The 6 crystals that contain carbon below are listed with their formation energy and elastic constant C11, computed by PBE in CP2K.

```
crystal	formation energy (eV/atom)	C11 (GPa)
SiSnC2 (P6_3mc)	0.472	325
VGaC2 (R3m)	0.364	280
LaC2 (I4/mmm)	-0.184	135
ScTaC2 (R-3m)	-0.783	487
TaNbCN (P4/mmm)	-0.845	548
TiC (rock salt)	-0.917	520
```

Crystals with a higher elastic constant C11 tend to have a lower formation energy. A deviation: SiSnC2 has elastic constant C11 325 GPa and formation energy 0.472 eV/atom, while LaC2 has elastic constant C11 135 GPa and formation energy -0.184 eV/atom. Although the elastic constant C11 of SiSnC2 is higher, its formation energy is higher. Extremes of formation energy: maximum 0.472 eV/atom (SiSnC2), minimum -0.917 eV/atom (TiC).